The table below lists the Debye temperature, density of states near the Fermi level and density of 11 crystals that contain silver. All values were calculated with PBEsol in VASP 6.6.1.

| crystal | elastic Debye temperature (K) | DOS within 0.2 eV of the Fermi level (states/eV per atom) | density (g/cm³) |
|---|---|---|---|
| AlCuAg (Imm2) | 305.68 | 0.22 | 7.77 |
| CuAg5Sn2 (Pmm2) | 215.19 | 0.28 | 9.97 |
| Al3Ag (Cmmm) | 339.47 | 0.35 | 4.81 |
| In2CuAg (P-6m2) | 171.43 | 0.34 | 8.93 |
| Ag2Pt3 (C2/m) | 251.54 | 0.84 | 17.11 |
| AgPdSnSb (P3m1) | 208.38 | 0.39 | 8.82 |
| AlAg (Pmmn) | 324.14 | 0.23 | 6.96 |
| Sc2AgAu (Heusler) | 261.91 | 0.79 | 8.59 |
| Y3Zn2Ag (P4/mmm) | 272.73 | 0.95 | 6.32 |
| MgAg2 (cubic Laves) | 258.32 | 0.40 | 7.07 |
| Zr2NiAg (P4/mmm) | 255.04 | 1.07 | 8.34 |

I found that a higher density usually went together with a lower Debye temperature. Ag2Pt3 and In2CuAg went against this. With 17.11 g/cm³, Ag2Pt3 had a higher density than In2CuAg, which had 8.93 g/cm³. Even so, the Debye temperature of Ag2Pt3, 251.54 K, was higher than that of In2CuAg, 171.43 K. Splitting the table into the 3 crystals that contain aluminium and the rest gave a mean Debye temperature of 323.10 K for the first group and 236.82 K for the second. The Debye temperature ranged from 171.43 K for In2CuAg to 339.47 K for Al3Ag.